The values of distance to the site's neighbours and maximum gap near the Fermi level below were calculated, not measured. They cover 14 point defects in crystals that contain tellurium and were obtained with PBE in VASP 6.6.1.

| crystal | crystal structure | defect | mean distance to neighbours (Å) | max. gap near the Fermi level (eV) |
|---|---|---|---|---|
| Cd4TeSe3 | Cm | 25% Sb | 2.845 | 0.35 |
| CdTe | zinc blende | Sb-doped, cell of 32 atoms | 2.787 | 0.49 |
| ZnCdTe2 | P3m1 | In-doped, cell of 36 atoms | 2.909 | 0.51 |
| Bi3SbTe6 | – | I-doped, sheet, cell of 20 atoms | 3.382 | 0.60 |
| PtTe2 | – | 14.3% In, sheet | 2.979 | 0.64 |
| MnHgTe2 | P-4m2 | Al-doped, cell of 32 atoms | 2.684 | 0.65 |
| Zn3TeSeS | P3m1 | P-doped, cell of 24 atoms | 2.312 | 0.69 |
| ScTeI | – | 25% Sb, sheet | 2.910 | 0.69 |
| Sb4Te3S3 | – | Pb-doped, sheet, cell of 20 atoms | 3.118 | 0.70 |
| Mg2ZnCd3Te6 | C222 | In-doped, cell of 24 atoms | 2.962 | 0.81 |
| Zn4Te3S | P-43m | 25% Cu | 2.531 | 0.92 |
| ZnTe | zinc blende | 25% As | 2.452 | 1.09 |
| InTe | – | 12.5% I, sheet | 3.085 | 1.12 |
| WTeO6 | R-3 | V-doped, +1% biaxial strain in the (0001) plane, cell of 32 atoms | 1.898 | 1.46 |

- For the maximum gap near the Fermi level, Cd4TeSe3 with 25% Sb marks the low end of the table and V-doped WTeO6 the high end.
- Between the maximum gap near the Fermi level and the distance to the site's neighbours, this table shows no clear connection.
- For the 4 crystals that contain cadmium, the mean maximum gap near the Fermi level is 0.54 eV. For the rest it is 0.86 eV.